**Table of effective hole mass, minimum direct gap and effective electron mass for crystals of three elements**

I calculated the effective hole mass, minimum direct gap and effective electron mass of 15 crystals of three elements with PBEsol+SOC, using GPAW 26.7.0, and collect the results in the table below. All calculations start from structures that I relaxed previously with r2SCAN.

<table>
<tr><th>crystal</th><th>hole mass (mₑ)</th><th>minimum direct gap (eV)</th><th>electron mass (mₑ)</th></tr>
<tr><td>Ga4As3P (Amm2)</td><td>0.11</td><td>0.6</td><td>0.047</td></tr>
<tr><td>GaBAs2 (P-4m2)</td><td>0.15</td><td>0.5</td><td>0.248</td></tr>
<tr><td>SrCa2Te3 (P-3m1)</td><td>0.28</td><td>2.2</td><td>0.351</td></tr>
<tr><td>SrCa2Se3 (P-3m1)</td><td>0.38</td><td>2.7</td><td>0.388</td></tr>
<tr><td>AlAuS2 (I-42d)</td><td>0.46</td><td>0.6</td><td>0.148</td></tr>
<tr><td>SrCa2S3 (P-3m1)</td><td>0.51</td><td>2.9</td><td>0.417</td></tr>
<tr><td>CsBaH3 (cubic perovskite)</td><td>0.66</td><td>1.9</td><td>0.481</td></tr>
<tr><td>GaAlN2 (P3m1)</td><td>0.69</td><td>2.9</td><td>0.234</td></tr>
<tr><td>LiAlS2 (I-42d)</td><td>0.71</td><td>3.4</td><td>0.428</td></tr>
<tr><td>CsCaH3 (cubic perovskite)</td><td>0.81</td><td>2.9</td><td>0.448</td></tr>
<tr><td>TiSn3S8 (R-3m)</td><td>1.27</td><td>0.5</td><td>0.625</td></tr>
<tr><td>Na2TeBr6 (Fm-3m)</td><td>1.41</td><td>2.0</td><td>0.363</td></tr>
<tr><td>Rb2TeBr6 (Fm-3m)</td><td>1.76</td><td>2.0</td><td>0.417</td></tr>
<tr><td>Cs2TeBr6 (Fm-3m)</td><td>1.94</td><td>2.1</td><td>0.473</td></tr>
<tr><td>ScGaN2 (P3m1)</td><td>2.65</td><td>2.2</td><td>0.209</td></tr>
</table>

In the series SrCa2S3 2.9 eV, SrCa2Se3 2.7 eV, SrCa2Te3 2.2 eV, where only one element changes down a group, the minimum direct gap falls at every step. The minimum direct gaps and effective hole masses in the table do not vary together in any evident manner. The 4 crystals that contain calcium have a mean minimum direct gap of 2.7 eV, compared with 1.7 eV for the remaining ones.